# Band gap and lattice parameter a for a set of crystals of space group Im-3m that contain chlorine

For 9 crystals of space group Im-3m that contain chlorine, we calculated the band gap and lattice parameter a with PBEsol as implemented in Quantum ESPRESSO.

| crystal | band gap (eV) | a (Å) |
|---|---|---|
| YBi3Cl12 | 2.105 | 10.674 |
| Y3BiCl12 | 3.673 | 10.523 |
| Cs4ZnCl6 | 3.928 | 9.587 |
| Cs4I3Cl | 3.965 | 8.845 |
| K4Br3Cl | 4.180 | 7.756 |
| Cs4ICl3 | 4.486 | 8.417 |
| K4BrCl3 | 4.672 | 7.560 |
| CsRb3Cl4 | 4.933 | 7.879 |
| Cs3RbCl4 | 4.986 | 8.053 |

The largest lattice parameter a in the table belongs to YBi3Cl12, at 10.674 Å, and the smallest lattice parameter a to K4BrCl3, at 7.560 Å. The lattice parameter a mostly decreases as the band gap increases, so a larger band gap usually means a smaller lattice parameter a. A departure from this pattern appears for Cs3RbCl4 and K4Br3Cl. The band gap is larger for Cs3RbCl4 (4.986 eV) than for K4Br3Cl (4.180 eV), yet the lattice parameter a is larger for Cs3RbCl4 (8.053 Å) than for K4Br3Cl (7.756 Å).